The following table gives the band gaps for 7 crystals that contain titanium. These values come from HSEsol calculations carried out in the unnamed plane-wave code. The geometries entering these calculations had been relaxed with LDA. The mean atomic mass is not a calculated result but follows directly from the chemical formula.

```
crystal,structure,mean atomic mass (u),band gap (eV)
Cs2TiI5Br,I4mm,114,1.56
TiTl4SnF12,P-3m1,67,4.84
BaTiO3,Amm2,47,3.51
TiNbVWO8,Cm,42,0.00
TiTaNbVO8,Cm,42,0.00
Ti2O3,R-3c,29,0.00
TiSiO4,P-6m2,23,5.77
```

Across these crystals, the mean atomic mass does not follow the band gap in any clear way.

Whether each of these crystals can be synthesised is not established by such calculations. Some of them exist only on paper.